### Lattice parameter a, density and formation energy for a set of crystals of space group I-4m2

Each row of the table below is one of 13 crystals of space group I-4m2. The columns give the lattice parameter a, density and formation energy, which we calculated with PBE+D3 in SIESTA 5.4.2.

```
crystal     a (Å)  density (g/cm³)  formation energy (eV/atom)
ZnHg4Te5     4.61             7.21                      -0.126
AlGa4As4N    3.91             4.94                      -0.293
Al2BAsP2     3.67             3.05                      -0.295
ZnHg4Se5     4.32             7.31                      -0.296
Hg7Se2S5     4.26             7.47                      -0.308
AlGa4SbAs4   4.13             4.88                      -0.338
ZnHg4S5      4.11             6.87                      -0.369
AlGa4As4P    4.02             4.60                      -0.406
Al2InAsP2    4.04             3.63                      -0.457
Al2GaAsP2    3.94             3.33                      -0.526
Cd7Se2S5     4.22             4.95                      -0.692
Zn7Se2S5     3.90             4.40                      -0.747
Mg2CdHg2S5   4.15             4.88                      -0.906
```

As a rule, a larger lattice parameter a went along with a higher density in this table. The rule was a tendency, and it had exceptions. Not all crystals followed this. Compared with AlGa4As4N, Al2InAsP2 had a larger lattice parameter a, 4.04 Å against 3.91 Å, and still a lower density, 3.63 g/cm³ against 4.94 g/cm³. Looking down the lattice parameter a column, we found the largest value for ZnHg4Te5 (4.61 Å) and the smallest for Al2BAsP2 (3.67 Å).